The table below lists minimum direct gap, density and mean nearest-neighbour distance for 12 crystals that contain sulfur. All values were calculated at the HSE06 level with VASP.

```
crystal               minimum direct gap (eV)  density (g/cm³)  mean nearest-neighbour distance (Å)
CuCSN (R3m)                              3.67              2.8                                1.478
ZrSiS4 (I4_1/amd)                        2.71              3.3                                2.200
YCuS2 (R-3m)                             3.71              3.5                                2.289
CdCu2GeSe2S2 (C2)                        1.30              5.1                                2.336
ZnS (P6_3mc)                             3.32              4.1                                2.348
AlAgSeS (I2_12_12_1)                     2.75              4.4                                2.378
Li2ScInS4 (P222_1)                       3.84              2.7                                2.450
Mg2Zn3Se4S (R3m)                         2.74              4.2                                2.452
InCdPS (R3m)                             1.60              4.7                                2.537
Na2ZnSnSe3S (Cm)                         1.69              4.1                                2.565
NaScS2 (R-3m)                            3.70              2.7                                2.662
YInS2 (R3m)                              2.64              4.3                                2.833
```

For the 4 crystals in the table that contain selenium, the density averages 4.5 g/cm³. The remaining crystals average 3.5 g/cm³. There is a tendency for the minimum direct gap to be smaller in crystals whose density is higher, with some exceptions. The tendency does not hold for AlAgSeS compared with Na2ZnSnSe3S. With a higher density (4.4 g/cm³, against 4.1 g/cm³ for Na2ZnSnSe3S), AlAgSeS has a larger minimum direct gap, 2.75 eV against 1.69 eV.